The table lists the mean nearest-neighbour distance, formation energy and density of 14 crystals of space group P-6m2, calculated with PBEsol in GPAW 26.7.0. The mean atomic mass was not a result of the calculations but followed from the chemical formula.

| crystal | mean nearest-neighbour distance (Å) | formation energy (eV/atom) | density (g/cm³) | mean atomic mass (u) |
|---|---|---|---|---|
| LiCdB2 | 2.008 | 0.232 | 4.8 | 35 |
| Cu3Ge | 2.547 | 0.121 | 8.5 | 66 |
| Mn2BiAs | 2.581 | 0.099 | 9.0 | 98 |
| Cu2PdSn | 2.481 | 0.077 | 8.9 | 88 |
| In7Sb | 3.274 | 0.024 | 7.5 | 116 |
| Mn2AlAs3 | 2.518 | -0.080 | 6.1 | 60 |
| AlAgAu4 | 2.684 | -0.154 | 15.1 | 154 |
| TiAl2W3C2 | 2.272 | -0.260 | 10.7 | 85 |
| Co2SeS | 2.341 | -0.284 | 7.3 | 57 |
| Ti4Ta2CrAlC4 | 2.228 | -0.630 | 7.5 | 57 |
| KSnPBr2 | 2.774 | -0.712 | 3.7 | 70 |
| TaWN2 | 2.191 | -0.788 | 15.8 | 98 |
| ZnIn2SnO6 | 2.037 | -1.466 | 6.7 | 51 |
| Ti7NbS8 | 2.450 | -1.593 | 4.9 | 43 |

The data showed a general tendency for the density to be higher where the mean atomic mass was higher. Against this tendency, the mean atomic mass of In7Sb (116 u) exceeded that of TiAl2W3C2 (85 u), while the density of In7Sb, at 7.5 g/cm³, was lower than that of TiAl2W3C2, at 10.7 g/cm³.

Despite heavier atoms, In7Sb was less dense than TiAl2W3C2. This was explained by the larger volume per atom of In7Sb, 25.63 Å³ compared with 13.13 Å³, as density is mean atomic mass over volume per atom. The calculations placed TaWN2 at the top of the range in density, with 15.8 g/cm³, and KSnPBr2 at the bottom, with 3.7 g/cm³.

The calculations did not show that all of the crystals can be prepared. Some of them exist only on paper.